### Density and volume per atom for crystals that contain germanium

For 15 crystals that contain germanium I ran PET-MAD-S 1.6 calculations in UPET. The table shows the resulting density and volume per atom. The mean atomic mass column comes straight from the chemical formula, not from the calculations.

| crystal | mean atomic mass (u) | density (g/cm³) | volume per atom (Å³) |
|---|---|---|---|
| GeSn4C (Imm2) | 93 | 5.99 | 25.86 |
| Cu2GePbSe4 (I-4) | 90 | 5.92 | 25.36 |
| GeS (wurtzite) | 52 | 3.52 | 24.69 |
| Ge2SnPb3C2 (R3m) | 114 | 8.13 | 23.23 |
| Si4GeSn (Imm2) | 51 | 3.69 | 22.80 |
| ZrPtGe (P4/nmm) | 120 | 9.45 | 21.03 |
| AuGe2 (fluorite) | 114 | 9.25 | 20.48 |
| CuGePS (R3m) | 50 | 4.39 | 18.83 |
| Ti2Pt2SiGe (R3m) | 98 | 9.46 | 17.16 |
| HfNbGe4 (F222) | 94 | 9.27 | 16.77 |
| HfSi3Ge2C2 (P3m1) | 54 | 6.02 | 14.89 |
| Pd4SiGe (P-6m2) | 88 | 10.06 | 14.48 |
| WMoSi3Ge (P4mm) | 73 | 8.80 | 13.73 |
| Sc2AgGeN4 (P-6m2) | 41 | 5.25 | 12.91 |
| GeC (R-3m) | 42 | 5.75 | 12.22 |

As a rough trend, the entries with a higher density also have a higher mean atomic mass. One case that doesn't fit is Pd4SiGe compared with Ge2SnPb3C2. The density of Pd4SiGe is 10.06 g/cm³ and that of Ge2SnPb3C2 is 8.13 g/cm³, but the mean atomic mass of Pd4SiGe (88 u) is lower than the 114 u of Ge2SnPb3C2.

The density of Ge2SnPb3C2 is lower than that of Pd4SiGe despite its heavier atoms, simply because the volume per atom of Ge2SnPb3C2 is 23.23 Å³, against 14.48 Å³ for Pd4SiGe. Likewise, WMoSi3Ge has a higher density than GeSn4C (8.80 g/cm³ compared with 5.99 g/cm³), and still its mean atomic mass is lower, at 73 u compared with 93 u. I would explain the lower density of GeSn4C by the space its atoms need. The volume per atom is 25.86 Å³, compared with 13.73 Å³ in WMoSi3Ge, which outweighs the heavier atoms.